**Results for iodine vacancies in crystals that contain iodine: maximum shift of a host atom, maximum atomic spin moment and outward shift of the neighbours**

So far I have finished 7 iodine vacancies in crystals that contain iodine. The table shows their maximum shift of a host atom, maximum atomic spin moment and outward shift of the neighbours, all calculated with PBEsol in GPAW 26.7.0.

| crystal | crystal structure | defect | max. shift of a host atom (Å) | max. spin moment of an atom (μB) | mean outward shift of neighbours (Å) |
|---|---|---|---|---|---|
| BaIBr | – | I vacancy, sheet, cell of 35 atoms | 0.346 | 0.025 | 0.1 |
| Cs3I2Br | Cmmm | I vacancy, cell of 23 atoms | 0.031 | 0.005 | 0.0 |
| KICl2 | P2_1/c | I vacancy (2-fold site), cell of 31 atoms | 0.804 | 0.238 | 0.5 |
| SrLi4Se2I2 | P4/mmm | I vacancy (8-fold site), cell of 35 atoms | 0.059 | 0.008 | 0.0 |
| NaI | rock salt | I vacancy, cell of 31 atoms | 0.072 | 0.010 | -0.1 |
| BaIF | P4/nmm | I vacancy, cell of 23 atoms | 0.077 | 0.014 | 0.0 |
| Ca2IN | R-3m | I vacancy, cell of 27 atoms | 0.059 | 0.012 | 0.0 |

Broadly, a crystal with a larger maximum atomic spin moment also has a larger maximum shift of a host atom in these results. The trend fails for the I vacancy in Ca2IN and the I vacancy in NaI. The I vacancy in Ca2IN leads in maximum atomic spin moment, 0.012 μB to 0.010 μB, and yet its maximum shift of a host atom of 0.059 Å is smaller than the 0.072 Å of the I vacancy in NaI. The I vacancy in KICl2 comes out with the largest maximum shift of a host atom in the table, 0.804 Å, while the smallest maximum shift of a host atom, 0.031 Å, belongs to the I vacancy in Cs3I2Br.